Calculations with MACE-MPA-0 in MACE gave the mean nearest-neighbour distance and formation energy of 13 crystals that contain aluminium, which are collected in the table below.

| crystal | structure | mean nearest-neighbour distance (Å) | formation energy (eV/atom) |
|---|---|---|---|
| AlInO3 | Cc | 1.840 | -2.36 |
| AlB3N4 | P6_3mc | 1.620 | -1.07 |
| AlSbO3 | R3m | 1.908 | -2.18 |
| AlGaIn3As5 | Cm | 2.549 | -0.30 |
| Lu2AlGaO6 | R3 | 2.007 | -3.16 |
| Al2AgAu | Pm | 2.642 | -0.22 |
| AlNi6Ru | P4/mmm | 2.522 | -0.15 |
| Al4GaSb5 | Cm | 2.685 | -0.17 |
| AlCoNi6 | P4/mmm | 2.485 | -0.20 |
| Mn2AlAu | P4/mmm | 2.682 | -0.09 |
| AlAg4 | R-3m | 2.838 | -0.02 |
| InAlN2 | Pmmn | 2.102 | -0.38 |
| ZnAl2 | Immm | 2.829 | 0.04 |

On the whole, where the mean nearest-neighbour distance was larger, the formation energy was higher too. Compared with AlB3N4, Lu2AlGaO6 had a larger mean nearest-neighbour distance, 2.007 Å against 1.620 Å, and yet a lower formation energy, -3.16 eV/atom against -1.07 eV/atom, contrary to the tendency. Of the crystals in the table, ZnAl2 had the highest formation energy, at 0.04 eV/atom, and Lu2AlGaO6 the lowest, at -3.16 eV/atom. A mean formation energy of -2.57 eV/atom was found for the 3 crystals that contain oxygen, against -0.26 eV/atom for the rest.